With PBEsol in the unnamed code, we calculate the density of states near the Fermi level and mean nearest-neighbour distance of 10 films that contain bismuth and list them below.

| crystal | crystal structure | film | DOS within 0.2 eV of the Fermi level (states/eV per atom) | mean nearest-neighbour distance (Å) |
|---|---|---|---|---|
| In2Bi2SeS3(100) | – | 12 Å, Se at the surface | 0.1 | 2.620 |
| YBi(110) | rock salt | 8.8 Å | 0.3 | 3.072 |
| In3Hg2Sn5Bi5(100) | – | 9 Å, Hg at the surface | 0.5 | 3.112 |
| BiFeO3(11-20) | R3c | 8.2 Å | 0.5 | 1.959 |
| In3Tl2Sn5Bi5(100) | – | 9 Å, Tl at the surface | 0.5 | 3.237 |
| Ti2Cr2BiSb3(10-10) | – | 14 Å, Bi at the surface | 0.6 | 2.715 |
| Hf2Ge2BiSb(100) | – | 8 Å, Bi at the surface | 0.6 | 2.766 |
| LaBi2(110) | Cmce | 9.2 Å | 0.8 | 3.187 |
| Co2Sn3Bi(101) | – | 8 Å, Bi at the surface | 0.8 | 2.597 |
| Ti3Nb3Bi2(10-10) | R32 | 8.7 Å | 1.1 | 2.694 |

Across the table, the density of states near the Fermi level and the mean nearest-neighbour distance vary without a clear pattern between them. Ti3Nb3Bi2(10-10) has the highest density of states near the Fermi level in the table, 1.1 states/eV per atom, and In2Bi2SeS3(100) has the lowest density of states near the Fermi level, 0.1 states/eV per atom. The mean density of states near the Fermi level comes to 0.4 states/eV per atom for the 3 crystals that contain indium, against 0.7 states/eV per atom for the rest.